**Calculated distance to the site's neighbours and change in volume per atom of point defects in crystals that contain indium**

For 10 point defects in crystals that contain indium, we report the distance to the site's neighbours and change in volume per atom as obtained from calculations with MACE-MPA-0+D3(BJ), run in MACE.

```
crystal     crystal structure                                            defect  mean distance to neighbours (Å)  change in volume (%)
ScGaIn2O6                  R3                        Sn-doped, cell of 40 atoms                             2.09                   1.6
Ga3InP4                 P-43m                        Co-doped, cell of 32 atoms                             2.20                  -2.2
Sc2AlInN4                  Cm                                          12.5% Hf                             2.21                   0.0
Sc2InN3                  C2/m                                          16.7% Pb                             2.38                   1.5
Ga4In4Se7S               P3m1                                          8.33% Zn                             2.46                  -0.6
GaIn3Se3S                P3m1                        As-doped, cell of 32 atoms                             2.47                  -0.6
GaIn3TeSe3               P3m1                                          8.33% As                             2.60                   0.3
In2TeSe                   R3m  25% Zn, −4.5% biaxial strain in the (0001) plane                             2.61                  -5.3
In2SeS                  P-6m2                                          6.25% Hg                             2.73                   0.3
In6Te3Se2S               P3m1                        Pb-doped, cell of 48 atoms                             2.81                   0.4
```

No clear trend connects the distance to the site's neighbours with the change in volume per atom here. The 3 crystals that contain scandium have a mean change in volume per atom of 1.0 %, compared with -1.1 % for the rest.